## Computed formation energy and mean nearest-neighbour distance for crystals of space group P-3m1

Calculations with r2SCAN+rVV10 in VASP were carried out for 11 crystals of space group P-3m1. The resulting formation energy and mean nearest-neighbour distance are summarized in the table. Unlike the other quantities, the mean atomic mass was not calculated but derived from the formula.

| crystal | formation energy (eV/atom) | mean atomic mass (u) | mean nearest-neighbour distance (Å) |
|---|---|---|---|
| AlB2N3 | -0.68 | 15.1 | 1.59 |
| ScBP2 | -0.49 | 29.4 | 2.25 |
| PtWS4 | -0.54 | 84.5 | 2.40 |
| As4SeS | -0.03 | 68.5 | 2.53 |
| WSnSe2S2 | -0.41 | 87.4 | 2.55 |
| HfPtSe4 | -1.00 | 114.9 | 2.59 |
| Sc2Ge2Se5 | -1.12 | 70.0 | 2.71 |
| Sb4SeS | -0.11 | 99.7 | 2.84 |
| In4GeTe7 | -0.31 | 118.8 | 2.92 |
| Bi4SeS | -0.19 | 157.8 | 2.97 |
| GeBi4Te6S | -0.26 | 142.2 | 3.02 |

Values of the mean nearest-neighbour distance range from 1.59 Å for AlB2N3 to 3.02 Å for GeBi4Te6S. A broad positive relation between mean nearest-neighbour distance and mean atomic mass is seen: the crystals with a larger mean nearest-neighbour distance mostly show a higher mean atomic mass. An exception to this tendency is provided by Sc2Ge2Se5 and WSnSe2S2: Sc2Ge2Se5 has the larger mean nearest-neighbour distance of the two (2.71 Å against 2.55 Å), yet its mean atomic mass (70.0 u) is lower than that of WSnSe2S2 (87.4 u). A steady rise in the mean nearest-neighbour distance is observed when a single element is replaced by its heavier group homologues (As4SeS 2.53 Å, Sb4SeS 2.84 Å, Bi4SeS 2.97 Å).